Longitudinal speed of sound and elastic constant C11 across crystals that contain cadmium

We run SevenNet-0 calculations in SevenNet 0.13.0 on 7 crystals that contain cadmium and collect their longitudinal speed of sound and elastic constant C11 in the table below.

```
crystal,longitudinal speed of sound (km/s),C11 (GPa)
Ba3CdSb2O9 (P-3m1),5.338,195.5
ZnCd3Te4 (P-43m),3.003,44.1
GdCd2 (cubic Laves),2.705,61.6
ZnCd3Te2Se2 (P3m1),3.172,52.7
CdO (wurtzite),4.227,116.0
CdSe (zinc blende),3.424,55.6
In2Cd (antifluorite),2.629,42.7
```

- Ba3CdSb2O9 has the highest longitudinal speed of sound in the table, 5.338 km/s, and In2Cd has the lowest, 2.629 km/s.
- Longitudinal speed of sound and elastic constant C11 tend to move together here: a higher longitudinal speed of sound usually comes with a higher elastic constant C11.
- Take ZnCd3Te2Se2 and GdCd2. The longitudinal speed of sound of ZnCd3Te2Se2 is higher, 3.172 km/s against 2.705 km/s, but its elastic constant C11, 52.7 GPa, is lower than that of GdCd2, 61.6 GPa.